For 15 gold-doped crystals that contain oxygen, the maximum atomic spin moment and distance to the site's neighbours were calculated with r2SCAN using VASP and are given below.

| crystal | crystal structure | defect | max. spin moment of an atom (μB) | mean distance to neighbours (Å) |
|---|---|---|---|---|
| Ba6Ni5O15 | R32 | Au-doped, cell of 26 atoms | 1.607 | 2.016 |
| TiO2 | I4_1/amd | Au-doped, cell of 30 atoms | 0.401 | 2.051 |
| Al2CuO4 | spinel | Au-doped, cell of 28 atoms | 0.676 | 2.102 |
| BeTeO4 | I-4 | Au-doped, cell of 30 atoms | 0.518 | 2.113 |
| Al2O3 | R-3c | Au-doped, cell of 40 atoms | 0.909 | 2.133 |
| ZnGeO3 | R-3 | Au-doped, cell of 40 atoms | 0.534 | 2.160 |
| AlCuO2 | R-3m | Au-doped, cell of 28 atoms | 0.799 | 2.173 |
| MgScGaO4 | R3m | Au-doped, cell of 28 atoms | 0.479 | 2.212 |
| Mg3ZnO4 | P3m1 | Au-doped, cell of 32 atoms | 0.352 | 2.220 |
| MgO | rock salt | Au-doped, cell of 32 atoms | 0.522 | 2.264 |
| NiCO3 | R-3c | Au-doped, cell of 40 atoms | 1.690 | 2.270 |
| Mg2ZnO3 | P-6m2 | Au-doped, cell of 48 atoms | 0.464 | 2.284 |
| MgSiO3 | C2/c | Au-doped, cell of 40 atoms | 0.577 | 2.304 |
| TiZn2O4 | P4_322 | Au-doped, cell of 28 atoms | 0.499 | 2.311 |
| MnGeO3 | R-3 | Au-doped, cell of 40 atoms | 4.515 | 2.373 |

The maximum atomic spin moment varies without a discernible dependence on the distance to the site's neighbours. The largest maximum atomic spin moment belongs to Au-doped MnGeO3 (4.515 μB), the smallest to Au-doped Mg3ZnO4 (0.352 μB).